Effective hole mass, minimum direct gap and effective electron mass of crystals of space group P4mm

Calculations with PBE in CP2K 2026.2 give the effective hole mass, minimum direct gap and effective electron mass of the 10 crystals of space group P4mm shown in the table. Before these calculations, the structures were relaxed with PBEsol. Unlike the other quantities, the mean atomic mass is taken from the formula rather than calculated.

| crystal | mean atomic mass (u) | hole mass (mₑ) | minimum direct gap (eV) | electron mass (mₑ) |
|---|---|---|---|---|
| Sr2TiPbO6 | 52.63 | 1.54 | 1.540 | 0.3 |
| PbZrO3 | 69.28 | 0.55 | 2.599 | 0.3 |
| RbInBrCl | 78.91 | 1.18 | 2.871 | 0.3 |
| KInBrCl | 67.32 | 1.13 | 2.879 | 0.3 |
| TaNb2PO10 | 39.84 | 1.50 | 0.397 | 0.4 |
| TaNb2AsO10 | 42.98 | 1.43 | 0.910 | 0.4 |
| TaNb2SbO10 | 46.32 | 1.50 | 1.024 | 0.4 |
| Ba3ZrTi2O9 | 49.53 | 1.21 | 2.050 | 0.6 |
| SrTiSnPbO6 | 55.74 | 1.52 | 2.600 | 0.7 |
| ZrTi2Pb3O9 | 63.50 | 0.49 | 1.917 | 0.8 |

Among these crystals the minimum direct gap is largest for KInBrCl (2.879 eV) and smallest for TaNb2PO10 (0.397 eV). In most cases the minimum direct gap is larger where the mean atomic mass is higher. The tendency does not hold for Sr2TiPbO6 and Ba3ZrTi2O9: the mean atomic mass of Sr2TiPbO6 is higher (52.63 u against 49.53 u), while its minimum direct gap is smaller (1.540 eV against 2.050 eV). The minimum direct gap increases steadily down the group: TaNb2PO10 0.397 eV, TaNb2AsO10 0.910 eV, TaNb2SbO10 1.024 eV. The minimum direct gap averages 0.777 eV among the 3 crystals that contain niobium and 2.351 eV among the rest.